We calculate the defect formation energy, outward shift of the neighbours, maximum shift of a host atom and density of states near the Fermi level of 15 carbon vacancies. We use PBE and run the calculations in the unnamed plane-wave code. The table below shows the results.

```
crystal,crystal structure,defect,defect formation energy (eV),mean outward shift of neighbours (Å),max. shift of a host atom (Å),DOS within 0.4 eV of the Fermi level (states/eV per atom)
Si9C,I-4m2,"C vacancy, cell of 49 atoms",0.2,0.3,0.360,0.1
Nb2CN,P3m1,"C vacancy, cell of 35 atoms",0.6,-0.1,0.312,0.6
GeSn2C,P-4m2,"C vacancy, cell of 31 atoms",-1.8,-0.1,0.290,0.3
TaC,P6_3mc,"C vacancy (site 3 of 3), cell of 35 atoms",1.3,-0.2,0.208,0.4
Zr3Ta2C5,R-3m,"C vacancy (site 2 of 3), cell of 29 atoms",0.5,0.1,0.165,0.3
TiTaC2,P4/mmm,"C vacancy (next to 2 Ta and 4 Ti), cell of 31 atoms",0.7,0.1,0.115,0.3
WMoC,I-4m2,"C vacancy (next to 4 Mo and 2 W), cell of 29 atoms",0.7,0.0,0.100,0.5
Hf2Ta3Nb3C8,Cm,"C vacancy (site 5 of 8), cell of 31 atoms",0.9,0.1,0.093,0.3
MgNi3C,Pm-3m,"C vacancy, cell of 34 atoms",-0.2,-0.1,0.090,0.7
Ti3CN2,P-3m1,"C vacancy, cell of 23 atoms",1.0,0.1,0.078,0.4
ZrHf6TiC2N6,Pm,"C vacancy (site 1 of 2), cell of 31 atoms",2.0,0.1,0.066,0.3
Hf8C5,R-3m,"C vacancy (site 3 of 3), cell of 25 atoms",2.2,0.1,0.059,0.5
W5Mo2C7,Cm,"C vacancy (site 6 of 7), cell of 41 atoms",2.2,0.0,0.046,0.2
Nb3CN2,P-6m2,"C vacancy, cell of 23 atoms",1.9,0.0,0.033,0.3
Re2C,P6_3/mmc,"C vacancy, cell of 23 atoms",1.7,0.0,0.027,0.4
```

The C vacancy in Si9C has the largest maximum shift of a host atom in the table, at 0.360 Å. The C vacancy in Re2C has the smallest, at 0.027 Å. As a rule, a higher defect formation energy comes with a smaller maximum shift of a host atom. The rule is a tendency, not a law. The C vacancy in MgNi3C has a defect formation energy of -0.2 eV and a maximum shift of a host atom of 0.090 Å. The C vacancy in TaC has a higher defect formation energy, 1.3 eV. Its maximum shift of a host atom, 0.208 Å, is nonetheless larger. This pair goes against the trend.